This page collects the density and volume per atom of 18 crystals of two elements, as calculated with SevenNet-l3i5 in SevenNet. The column for mean atomic mass is derived from the formula alone and is not a calculated result.

| crystal | structure | density (g/cm³) | volume per atom (Å³) | mean atomic mass (u) |
|---|---|---|---|---|
| LiS | P6_3/mmc | 1.98 | 16.36 | 19.5 |
| V2H | C2/m | 5.90 | 9.65 | 34.3 |
| Al2Cu | I4/mmm | 4.49 | 14.49 | 39.2 |
| CuF | zinc blende | 4.88 | 14.05 | 41.3 |
| Si2Ge | Imm2 | 3.32 | 21.45 | 42.9 |
| TiNi3 | P6_3/mmc | 7.97 | 11.67 | 56.0 |
| Fe2Ni | Cmmm | 8.15 | 11.58 | 56.8 |
| MnCo | WC type | 9.14 | 10.34 | 56.9 |
| CoNi | WC type | 9.08 | 10.75 | 58.8 |
| NbAl | I4_1/amd | 5.84 | 17.04 | 59.9 |
| BSb | zinc blende | 5.97 | 18.42 | 66.3 |
| HfO2 | Pca2_1 | 10.33 | 11.27 | 70.2 |
| Ni3Sn | Fm-3m | 9.43 | 12.98 | 73.7 |
| CrTe | NiAs type | 6.40 | 23.31 | 89.8 |
| ZnTe | NiAs type | 6.61 | 24.24 | 96.5 |
| PdSn4 | Ccce | 7.78 | 24.82 | 116.3 |
| CuW | Cmme | 14.57 | 14.10 | 123.7 |
| AuBi2 | P6/mmm | 11.94 | 28.50 | 205.0 |

A higher mean atomic mass tends to go with a higher density, although not in every case. This does not hold for CrTe and MnCo. The mean atomic mass of CrTe is higher (89.8 u against 56.9 u), but its density of 6.40 g/cm³ is lower than the 9.14 g/cm³ of MnCo.

CrTe is less dense than MnCo despite its heavier atoms. This is because each atom occupies more space: 23.31 Å³ against 10.34 Å³. CuW has the highest density in the table, at 14.57 g/cm³, while LiS has the lowest density, at 1.98 g/cm³.